Crystals of space group Cc and their bulk modulus, mean nearest-neighbour distance and shear modulus

Listed here are 10 crystals of space group Cc with their bulk modulus, mean nearest-neighbour distance and shear modulus, each obtained from a PET-MAD-S 1.6 calculation in UPET 0.3.1.

<table>
<tr><th>crystal</th><th>bulk modulus (GPa)</th><th>mean nearest-neighbour distance (Å)</th><th>shear modulus (GPa)</th></tr>
<tr><td>Ge2SnC3</td><td>163.4</td><td>2.0077</td><td>126.00</td></tr>
<tr><td>BiSbTe3</td><td>16.6</td><td>2.8970</td><td>7.24</td></tr>
<tr><td>Cu3I2Br</td><td>47.6</td><td>2.5109</td><td>13.57</td></tr>
<tr><td>Cu2HgSiTe3Se</td><td>48.5</td><td>2.4958</td><td>15.34</td></tr>
<tr><td>Al3AsP2</td><td>75.2</td><td>2.3854</td><td>44.98</td></tr>
<tr><td>AlGaS3</td><td>37.1</td><td>2.2339</td><td>25.32</td></tr>
<tr><td>Nb4AsP3</td><td>166.5</td><td>2.5479</td><td>96.05</td></tr>
<tr><td>Li2GeSeS2</td><td>33.5</td><td>2.2873</td><td>15.49</td></tr>
<tr><td>Si2Ge3Sn</td><td>67.5</td><td>2.4353</td><td>40.13</td></tr>
<tr><td>PdPtSi2</td><td>161.7</td><td>2.4319</td><td>71.33</td></tr>
</table>

- In general, the shear modulus is higher where the bulk modulus is higher, with some exceptions.
- For Cu3I2Br and Li2GeSeS2, things go the other way: Cu3I2Br leads in bulk modulus with 47.6 GPa against 33.5 GPa, but its shear modulus is lower, at 13.57 GPa compared with 15.49 GPa.
- In the comparison of Cu2HgSiTe3Se with AlGaS3, we found a further exception. Here Cu2HgSiTe3Se has the higher bulk modulus (48.5 GPa versus 37.1 GPa for AlGaS3), and still its shear modulus is lower (15.34 GPa versus 25.32 GPa).
- Ranked by shear modulus, Ge2SnC3 stands at the top with 126.00 GPa and BiSbTe3 at the bottom with 7.24 GPa.
- For Ge2SnC3 and PdPtSi2, the bulk modulus is about the same (163.4 GPa, 161.7 GPa), while the shear modulus differs clearly (126.00 GPa, 71.33 GPa).